# Calculated formation energy, density and volume per atom of crystals of space group P4/mmm that contain tin

In this table you will find 16 crystals of space group P4/mmm that contain tin. I computed their formation energy, density and volume per atom with PET-OMat-S, running UPET. I have included the mean atomic mass, but it was not calculated in the same sense as the other columns. It comes from the formula alone.

```json
[
  {"crystal": "SnPbTe2", "mean atomic mass (u)": 145, "formation energy (eV/atom)": -0.35, "density (g/cm³)": 7.0, "volume per atom (Å³)": 34.282},
  {"crystal": "InPtSn", "mean atomic mass (u)": 143, "formation energy (eV/atom)": -0.48, "density (g/cm³)": 10.3, "volume per atom (Å³)": 22.928},
  {"crystal": "InSnTe2", "mean atomic mass (u)": 122, "formation energy (eV/atom)": -0.30, "density (g/cm³)": 6.3, "volume per atom (Å³)": 32.113},
  {"crystal": "In2AgSn", "mean atomic mass (u)": 114, "formation energy (eV/atom)": 0.01, "density (g/cm³)": 7.6, "volume per atom (Å³)": 24.846},
  {"crystal": "GaSnTe2", "mean atomic mass (u)": 111, "formation energy (eV/atom)": -0.22, "density (g/cm³)": 6.2, "volume per atom (Å³)": 29.695},
  {"crystal": "Zn3SnTe4", "mean atomic mass (u)": 103, "formation energy (eV/atom)": -0.18, "density (g/cm³)": 6.5, "volume per atom (Å³)": 26.425},
  {"crystal": "AlSnTe2", "mean atomic mass (u)": 100, "formation energy (eV/atom)": -0.19, "density (g/cm³)": 5.7, "volume per atom (Å³)": 29.391},
  {"crystal": "CsSnIBrCl", "mean atomic mass (u)": 99, "formation energy (eV/atom)": -1.34, "density (g/cm³)": 3.9, "volume per atom (Å³)": 42.309},
  {"crystal": "CsRbSn2Br6", "mean atomic mass (u)": 94, "formation energy (eV/atom)": -1.34, "density (g/cm³)": 3.8, "volume per atom (Å³)": 40.841},
  {"crystal": "MnSn", "mean atomic mass (u)": 87, "formation energy (eV/atom)": 0.22, "density (g/cm³)": 7.7, "volume per atom (Å³)": 18.743},
  {"crystal": "Ni4CuAgSn2", "mean atomic mass (u)": 80, "formation energy (eV/atom)": -0.09, "density (g/cm³)": 9.5, "volume per atom (Å³)": 14.016},
  {"crystal": "TiMnCo4Sn2", "mean atomic mass (u)": 72, "formation energy (eV/atom)": -0.24, "density (g/cm³)": 8.7, "volume per atom (Å³)": 13.810},
  {"crystal": "RbLaSn2S6", "mean atomic mass (u)": 65, "formation energy (eV/atom)": -0.84, "density (g/cm³)": 4.2, "volume per atom (Å³)": 25.653},
  {"crystal": "Mn6GeSn", "mean atomic mass (u)": 65, "formation energy (eV/atom)": 0.00, "density (g/cm³)": 8.4, "volume per atom (Å³)": 12.917},
  {"crystal": "KLaSn2S6", "mean atomic mass (u)": 61, "formation energy (eV/atom)": -0.83, "density (g/cm³)": 4.0, "volume per atom (Å³)": 25.488},
  {"crystal": "Fe6GeSnC2", "mean atomic mass (u)": 55, "formation energy (eV/atom)": 0.00, "density (g/cm³)": 8.5, "volume per atom (Å³)": 10.767}
]
```

If we sort the table by density, CsRbSn2Br6 comes at one end with 3.8 g/cm³ and InPtSn at the other with 10.3 g/cm³. On the whole, crystals with a larger volume per atom have a lower density, though the rule is not strict.

I would point to SnPbTe2 and KLaSn2S6 as a case that goes against this. Although SnPbTe2 has the larger volume per atom (34.282 Å³, compared with 25.488 Å³), its density (7.0 g/cm³) is higher than that of KLaSn2S6 (4.0 g/cm³). Why is SnPbTe2 the denser one despite its larger volume per atom? Its mean atomic mass of 145 u exceeds the 61 u of KLaSn2S6, and that outweighs the extra volume. Of the crystals in the table, 3 contain manganese. Their mean density is 8.3 g/cm³, against 6.4 g/cm³ for the remaining ones. The density grows steadily along AlSnTe2 5.7 g/cm³, GaSnTe2 6.2 g/cm³, InSnTe2 6.3 g/cm³, as the changing element moves down its group.